A table of volume per atom, formation energy and minimum direct gap for crystals with the zinc-blende structure

The values in the following table, the volume per atom, formation energy and minimum direct gap of 9 crystals with the zinc-blende structure, were obtained from r2SCAN calculations in VASP 6.6.1. The mean atomic mass needs no calculation of the crystal, since it follows from the formula alone.

| crystal | volume per atom (Å³) | formation energy (eV/atom) | minimum direct gap (eV) | mean atomic mass (u) |
|---|---|---|---|---|
| BaS | 43.542 | −2.14 | 3.7 | 84.7 |
| LiCl | 20.392 | −2.05 | 6.7 | 21.2 |
| ScAs | 28.318 | −1.11 | 1.9 | 59.9 |
| AlP | 20.484 | −0.75 | 3.9 | 29.0 |
| GaP | 20.259 | −0.52 | 2.3 | 50.3 |
| AgBr | 30.384 | −0.51 | 1.5 | 93.9 |
| BP | 11.635 | −0.49 | 3.6 | 20.9 |
| AlSb | 29.557 | −0.26 | 2.0 | 74.4 |
| TiGe | 24.686 | 0.35 | 0.5 | 60.2 |

On the whole, the volume per atom is larger where the mean atomic mass is higher, although the rule is not strict. GaP and LiCl provide a counterexample. The mean atomic mass of GaP is higher (50.3 u against 21.2 u), but the volume per atom of GaP is smaller (20.259 Å³ against 20.392 Å³).

The largest volume per atom belongs to BaS (43.542 Å³) and the smallest to BP (11.635 Å³). The mean volume per atom is 17.459 Å³ for the 3 crystals that contain phosphorus and 29.480 Å³ for those that do not.